### Crystals that contain gold and their volume per atom and density

In this section we compare 9 crystals that contain gold. With LDA in SIESTA 5.4.2, we calculate their volume per atom and density, which the table lists. Unlike the other columns, the mean atomic mass is not a calculated result but follows from the formula.

| crystal | structure | volume per atom (Å³) | mean atomic mass (u) | density (g/cm³) |
|---|---|---|---|---|
| Al5AuW2 | P4/mmm | 14.988 | 87.44 | 9.7 |
| ScAuTeS | R3m | 24.786 | 100.40 | 6.7 |
| BaAu2AsP | I4mm | 21.054 | 127.43 | 10.1 |
| CuAu2Sn | P4mm | 17.002 | 144.05 | 14.1 |
| AlAuBr4 | R-3m | 23.690 | 90.59 | 6.3 |
| ZnGaAu | half-Heusler | 17.829 | 110.69 | 10.3 |
| InAuTeS | R3m | 26.874 | 117.86 | 7.3 |
| Au5W3 | Im-3m | 16.280 | 192.05 | 19.6 |
| In2AuBi2 | I4mm | 25.058 | 168.91 | 11.2 |

Most crystals follow one pattern here: the higher the density, the higher the mean atomic mass. The trend breaks for Al5AuW2 and ScAuTeS. Although the density of Al5AuW2 is higher (9.7 g/cm³, compared with 6.7 g/cm³ for ScAuTeS), the mean atomic mass of Al5AuW2 is lower (87.44 u, compared with 100.40 u). Why is ScAuTeS less dense than Al5AuW2 when its atoms are heavier? Each atom in ScAuTeS takes up 24.786 Å³, while in Al5AuW2 it takes up 14.988 Å³. With density given by mean atomic mass over volume per atom, the larger volume wins. The density ranges from 6.3 g/cm³ for AlAuBr4 up to 19.6 g/cm³ for Au5W3.